# Calculated effective hole mass and band gap of crystals of three elements

For 8 crystals of three elements, the effective hole mass and band gap were calculated with PBE using CP2K, and the results are given below. A prior relaxation with rev-vdW-DF2 provided the crystal structures for these calculations. The column for mean atomic mass is derived from the formula alone. PBE usually underestimates band gaps compared with measurement.

```
crystal    structure  hole mass (mₑ)  mean atomic mass (u)  band gap (eV)
GeBi2Te4        R-3m            0.08                143.00            0.5
Hf2Se3S           Cm            0.27                104.33            0.6
Sn2AsBr       Pmn2_1            0.30                 98.06            0.4
GeSnS2        Pmn2_1            0.32                 63.86            0.8
Sc2Ge2Se5      P-3m1            0.64                 70.00            0.8
Al2PCl         P-6m2            0.80                 30.10            0.8
Ga2Ge2O5       P-3m1            1.09                 40.52            0.7
Cr2I3Cl3        Amm2            1.67                 73.88            0.9
```

Where the band gap is larger, the effective hole mass is usually larger too. The tendency does not hold for GeSnS2 and Ga2Ge2O5. With 0.8 eV against 0.7 eV, GeSnS2 leads in band gap, while its effective hole mass of 0.32 mₑ is smaller than the 1.09 mₑ of Ga2Ge2O5.